**Calculated elastic constant C33, estimated Vickers hardness, volume per atom and formation energy of crystals of space group I-4m2**

The table below lists the elastic constant C33, estimated Vickers hardness, volume per atom and formation energy of 14 crystals of space group I-4m2, all calculated with PET-OMAD-S in UPET.

| crystal | C33 (GPa) | estimated Vickers hardness (GPa) | volume per atom (Å³) | formation energy (eV/atom) |
|---|---|---|---|---|
| AlIn6Sb7 | 64.7 | 3 | 33.8 | -0.08 |
| AlIn2As3 | 79.9 | 4 | 26.3 | -0.26 |
| Al2InAs2P | 93.1 | 5 | 23.6 | -0.37 |
| Ga3SbAs2 | 85.4 | 5 | 24.6 | -0.23 |
| Ga2InP3 | 105.9 | 6 | 21.8 | -0.32 |
| Si5Sn | 111.2 | 6 | 22.1 | 0.08 |
| Ga2BSbAs2 | 125.2 | 6 | 21.0 | 0.06 |
| Al5As2P3 | 111.5 | 6 | 21.4 | -0.51 |
| AlGa2As2N | 119.5 | 6 | 18.4 | -0.21 |
| Al2InAsN2 | 162.7 | 7 | 15.6 | -0.43 |
| GaB2SbAs2 | 165.2 | 9 | 17.8 | 0.13 |
| InB2P3 | 213.1 | 9 | 15.3 | -0.07 |
| Si3GeC2 | 248.1 | 12 | 13.2 | 0.11 |
| B3SbAs2 | 220.7 | 13 | 15.0 | 0.15 |

At one end of the range of elastic constants C33 stands Si3GeC2, with 248.1 GPa. At the other end is AlIn6Sb7, with 64.7 GPa. The volume per atom and the elastic constant C33 broadly move in opposite directions: the crystals with a larger volume per atom are, for the most part, those with a lower elastic constant C33. Compare Si5Sn with Ga2InP3: Si5Sn has the larger volume per atom, 22.1 Å³ as against 21.8 Å³, and yet its elastic constant C33 (111.2 GPa) is higher than that of Ga2InP3 (105.9 GPa).